# Table of effective electron mass, effective hole mass and minimum direct gap for crystals of space group R3m

For 11 crystals of space group R3m, effective electron mass, effective hole mass and minimum direct gap were calculated with revTPSS using VASP. The results are given below. The geometries are those obtained from an earlier relaxation with PBE. The mean atomic mass follows from the chemical formula and is therefore not an output of the calculations.

| crystal | mean atomic mass (u) | electron mass (mₑ) | hole mass (mₑ) | minimum direct gap (eV) |
|---|---|---|---|---|
| AlGaSbAs | 73.3 | 0.079 | 0.112 | 0.46 |
| Cd6HgTe7 | 126.3 | 0.044 | 0.134 | 0.39 |
| Si9Ge5 | 44.0 | 0.259 | 0.158 | 0.90 |
| ZnCdTe2 | 108.2 | 0.079 | 0.185 | 0.83 |
| GaBP2 | 35.6 | 0.312 | 0.263 | 1.25 |
| Al7Sb3As4 | 61.0 | 0.109 | 0.279 | 0.75 |
| Al2AsP | 40.0 | 0.320 | 0.324 | 2.23 |
| YSc3InN5 | 40.9 | 0.342 | 0.406 | 1.36 |
| Sc3InBN5 | 33.1 | 0.473 | 0.599 | 1.60 |
| Sc3GaInN5 | 38.9 | 0.512 | 0.605 | 1.78 |
| LiInS2 | 46.5 | 0.195 | 0.797 | 0.88 |

Crystals with a larger minimum direct gap mostly have a larger effective electron mass as well. Compare Al2AsP (minimum direct gap 2.23 eV, effective electron mass 0.320 mₑ) with Sc3InBN5 (minimum direct gap 1.60 eV, effective electron mass 0.473 mₑ). Here the crystal with the larger minimum direct gap has the smaller effective electron mass.